For 12 crystals that contain sodium, we collect here the minimum optical phonon frequency and longitudinal speed of sound as calculated with SevenNet-0 using SevenNet.

| crystal | structure | min. optical phonon at Γ (cm⁻¹) | longitudinal speed of sound (km/s) |
|---|---|---|---|
| BaNaTi2O6 | P4/mmm | -187.04 | 7.373 |
| Na2Sn2O3 | R-3m | -154.35 | 3.385 |
| NaLaSn2O6 | P4/mmm | -92.41 | 6.124 |
| Na6BiSb | P-6m2 | 33.48 | 2.822 |
| NaAlTe2 | P3m1 | 34.44 | 2.574 |
| NaFeAsO4 | Pnma | 42.43 | 5.044 |
| Na2FeCoO4 | P-3m1 | 53.75 | 5.793 |
| NaPF6 | R-3 | 61.00 | 3.321 |
| CsNaF2 | R-3m | 62.64 | 3.119 |
| NaCoCuS2 | P3m1 | 72.85 | 4.129 |
| NaInF4 | R-3m | 105.95 | 4.440 |
| Na2ZnSnO4 | C2/m | 128.79 | 5.761 |

Knowing the minimum optical phonon frequency of a crystal here tells us little about its longitudinal speed of sound.

Negative values in the phonon frequencies should be read as imaginary frequencies. Where they appear, the structure is not stable in this form.